# Minimum direct gap and effective electron mass of crystals that contain boron

The table below lists minimum direct gap and effective electron mass for 7 crystals that contain boron, calculated with r2SCAN+D3(BJ) in VASP. Structures were not relaxed at this level but taken from a PBE+D3(BJ) relaxation. The average atomic mass column is taken from the chemical formula, not computed.

| crystal | structure | minimum direct gap (eV) | mean atomic mass (u) | electron mass (mₑ) |
|---|---|---|---|---|
| AlB3P2N2 | Cm | 2.2 | 18.7 | 0.74 |
| AlGaB2N4 | Pmm2 | 3.4 | 21.8 | 0.48 |
| Al2GaBN4 | Pmm2 | 2.9 | 23.8 | 0.33 |
| AlGaBN3 | P6_3mc | 1.9 | 24.9 | 0.33 |
| AlB5P6 | Amm2 | 1.1 | 22.2 | 0.20 |
| GaBAsN | P-6m2 | 0.9 | 42.4 | 0.20 |
| AlB5As6 | Amm2 | 0.9 | 44.2 | 0.17 |

Sorting by mean atomic mass roughly reverses the order by effective electron mass, with a higher mean atomic mass usually meaning a smaller effective electron mass. Compare AlGaBN3 with AlB5P6: mean atomic mass 24.9 u against 22.2 u, so AlGaBN3 has the higher mean atomic mass. Its effective electron mass, 0.33 mₑ, is still larger than the 0.20 mₑ of AlB5P6. AlGaB2N4 and AlB5P6 have nearly the same mean atomic mass (21.8 u and 22.2 u) but clearly different effective electron mass (0.48 mₑ and 0.20 mₑ).